Films with (10-10) faces: mean nearest-neighbour distance and band gap

Here we compare 7 films with (10-10) faces. We calculate their mean nearest-neighbour distance and band gap with WC, using SIESTA 5.4.2.

| crystal | crystal structure | film | mean nearest-neighbour distance (Å) | band gap (eV) |
|---|---|---|---|---|
| Na2LiF3(10-10) | P-3m1 | 11.0 Å | 2.0720 | 5.3 |
| ZrN(10-10) | NiAs type | 5.5 Å | 2.1957 | 0.0 |
| CdS(10-10) | P6_3mc | 3.6 Å | 2.4622 | 2.1 |
| HgS(10-10) | wurtzite | 7.2 Å | 2.4854 | 1.0 |
| AlAg5(10-10) | – | 7 Å, Al at the surface | 2.7402 | 0.0 |
| MnBi(10-10) | NiAs type | 7.5 Å | 2.7717 | 0.0 |
| Ag(10-10) | – | 7 Å, Ag at the surface | 2.8439 | 0.0 |

We find the largest mean nearest-neighbour distance for Ag(10-10), at 2.8439 Å, and the smallest mean nearest-neighbour distance for Na2LiF3(10-10), at 2.0720 Å. Where the mean nearest-neighbour distance is larger, the band gap tends to be smaller. The tendency fails for HgS(10-10) against ZrN(10-10): the mean nearest-neighbour distance of HgS(10-10) is larger (2.4854 Å versus 2.1957 Å), and still its band gap is larger (1.0 eV versus 0.0 eV).